Point defects in crystals that contain selenium: substitution energy, change in volume per atom and distance to the site's neighbours

The following table collects substitution energy, change in volume per atom and distance to the site's neighbours for 10 point defects in crystals that contain selenium. These are calculated values, obtained with PBE+D3(BJ) using VASP.

| crystal | crystal structure | defect | substitution energy (eV) | change in volume (%) | mean distance to neighbours (Å) |
|---|---|---|---|---|---|
| Sb2TeSe2 | R-3m | Bi-doped, cell of 35 atoms | 1.077 | −0.388 | 3.113 |
| NbTeSe | P-6m2 | Bi-doped, cell of 36 atoms | 1.824 | 0.489 | 2.988 |
| MoSe2 | P6_3/mmc | Bi-doped, +3% biaxial strain in the (0001) plane, cell of 24 atoms | 4.575 | 0.076 | 2.766 |
| HfSeS | P2/m | Zr-doped, −3% biaxial strain in the (100) plane, cell of 24 atoms | 0.097 | −0.039 | 2.578 |
| PtSeS | P3m1 | Al-doped, cell of 24 atoms | −0.859 | −1.438 | 2.522 |
| Sn3Se2S4 | P-3m1 | Nb-doped, cell of 36 atoms | −1.014 | −1.128 | 2.495 |
| TaWSeS3 | P3m1 | Nb-doped, cell of 24 atoms | −0.087 | −0.120 | 2.460 |
| Mo2TeSe2S | P3m1 | P-doped, cell of 36 atoms | 0.142 | −1.403 | 2.445 |
| PtSnSeS3 | Pm | V-doped, cell of 24 atoms | −0.107 | −3.845 | 2.433 |
| W2SeS3 | Pmm2 | Cr-doped, cell of 24 atoms | 0.652 | −1.035 | 2.337 |

Of all the crystals listed, Bi-doped MoSe2 has the highest substitution energy, at 4.575 eV. The lowest substitution energy belongs to Nb-doped Sn3Se2S4, at −1.014 eV. Crystals with a higher substitution energy tend to have a larger change in volume per atom as well. The tendency is not without exceptions. Compare Bi-doped Sb2TeSe2 with Zr-doped HfSeS: the substitution energy of Bi-doped Sb2TeSe2, 1.077 eV, is higher than the 0.097 eV of Zr-doped HfSeS, and yet the change in volume per atom of Bi-doped Sb2TeSe2, −0.388 %, is smaller than that of Zr-doped HfSeS, −0.039 %. Among the crystals, 7 contain sulfur. Their mean substitution energy is −0.168 eV, against 2.492 eV for the other crystals.